We calculated mean nearest-neighbour distance, minimum direct gap and formation energy for 13 crystals that contain antimony. The method was PW91. The program was SIESTA 5.4.2. The results are listed below. The mean atomic mass is not a result of the calculations. It follows from the formula.

```
crystal,structure,mean nearest-neighbour distance (Å),minimum direct gap (eV),mean atomic mass (u),formation energy (eV/atom)
Sr3LiSbO6,R-3c,2.195,3.185,44.3,-2.56
SbO2,C2/c,2.063,1.921,51.3,-1.17
ScAlSb2O6,C2/m,1.984,1.440,41.1,-2.06
CaMg2Sb2,P-3m1,2.960,1.366,66.4,-0.76
LiCr4SbO8,I-4m2,2.024,1.331,33.2,-2.00
KMgSb,P4/nmm,3.184,1.292,61.7,-0.66
Al3Sb2As,I-4m2,2.618,0.933,66.6,-0.31
Al3Sb2P,I-4m2,2.575,0.868,59.2,-0.31
B7Sb4P3,R3m,2.099,0.752,46.8,0.16
AlIn2SbN4,I-4,2.058,0.484,54.3,-0.15
K3Sb,P6_3/mmc,3.547,0.469,59.8,-0.52
Al7Sb4P3,R3m,2.517,0.380,54.9,-0.33
Al2GaSb2As,Pm,2.591,0.356,73.7,-0.27
```

The mean nearest-neighbour distances mostly follow the mean atomic masses. A crystal with a higher mean atomic mass usually has a larger mean nearest-neighbour distance. Al2GaSb2As and K3Sb are one exception to this. The mean atomic mass of Al2GaSb2As is higher (73.7 u against 59.8 u). Its mean nearest-neighbour distance is smaller (2.591 Å against 3.547 Å). A further case runs against the tendency. For AlIn2SbN4, the mean atomic mass is 54.3 u, and for Sr3LiSbO6 it is 44.3 u. The mean nearest-neighbour distance of AlIn2SbN4 is smaller, at 2.058 Å compared to 2.195 Å for Sr3LiSbO6. The mean nearest-neighbour distance ranges from 1.984 Å for ScAlSb2O6 to 3.547 Å for K3Sb. Al3Sb2P and K3Sb share almost the same mean atomic mass: 59.2 u against 59.8 u. Their mean nearest-neighbour distance differs clearly: 2.575 Å against 3.547 Å.